### Substitution energy and distance to the site's neighbours of point defects in crystals that contain gallium

Below are the substitution energy and distance to the site's neighbours for 8 point defects in crystals that contain gallium. I computed every value with PBEsol in GPAW.

\begin{tabular}{lrrrr}
\hline
crystal & crystal structure & defect & substitution energy (eV) & mean distance to neighbours (Å) \\
\hline
LiGa3 & Cu3Au type & Zr-doped, cell of 32 atoms & -1.063 & 2.895 \\
Ga4InAs5 & R3m & Mg-doped, cell of 40 atoms & 0.314 & 2.548 \\
Ga3Sb2As & Imm2 & Zn-doped, cell of 30 atoms & 0.383 & 2.534 \\
Ga3AgAs2Se2 & P-4m2 & Hg-doped, cell of 32 atoms & 0.403 & 2.668 \\
GaAlAs2 & R3m & Sb-doped, cell of 28 atoms & 0.567 & 2.605 \\
AlGaAg2Se4 & I-4 & Ge-doped, cell of 32 atoms & 1.494 & 2.529 \\
GaS & – & Br-doped, sheet, cell of 36 atoms & 1.578 & 2.685 \\
NaGa4 & I4/mmm & W-doped, cell of 25 atoms & 3.101 & 3.377 \\
\hline
\end{tabular}

I find no clear relation between the substitution energy and the distance to the site's neighbours in this table. W-doped NaGa4 has the highest substitution energy in the table (3.101 eV), and Zr-doped LiGa3 has the lowest substitution energy (-1.063 eV). The defects here are neutral. Their energies refer to exchanging atoms with the pure elements.